Computed distance to the site's neighbours and gap between filled and empty levels: point defects in crystals that contain lithium

The table lists the distance to the site's neighbours and gap between filled and empty levels of 8 point defects in crystals that contain lithium, as calculated with PBEsol in VASP 6.6.1.

| crystal | crystal structure | defect | mean distance to neighbours (Å) | gap between filled and empty levels (eV) |
|---|---|---|---|---|
| LiNbF6 | R-3 | Ta-doped, cell of 32 atoms | 1.911 | 5.45 |
| LiNbO3 | R3c | Ta-doped, cell of 40 atoms | 1.995 | 3.48 |
| Li5AgCl6 | P-3m1 | Se-doped, cell of 48 atoms | 2.618 | 0.00 |
| Li3SbS3 | R-3 | Pb-doped, cell of 28 atoms | 2.823 | 0.00 |
| Li2O | antifluorite | 2.5% Cd | 2.272 | 0.19 |
| Li2Ta2PbO7 | I4/mmm | Cd-doped, cell of 24 atoms | 2.200 | 0.00 |
| LiTaGeO5 | C2/c | Bi-doped, cell of 32 atoms | 2.102 | 0.39 |
| Li2TaNbO6 | R3 | Zn-doped, cell of 40 atoms | 2.163 | 0.00 |

Averaged over the 3 crystals that contain niobium, the gap between filled and empty levels is 2.98 eV. For the remaining crystals, the average is 0.12 eV. Distance to the site's neighbours and gap between filled and empty levels tend to run in opposite directions: where the distance to the site's neighbours is larger, the gap between filled and empty levels is mostly smaller. This does not hold for every pair. Li2O with 2.5% Cd has a larger distance to the site's neighbours than Zn-doped Li2TaNbO6 (2.272 Å against 2.163 Å), but a larger gap between filled and empty levels (0.19 eV against 0.00 eV).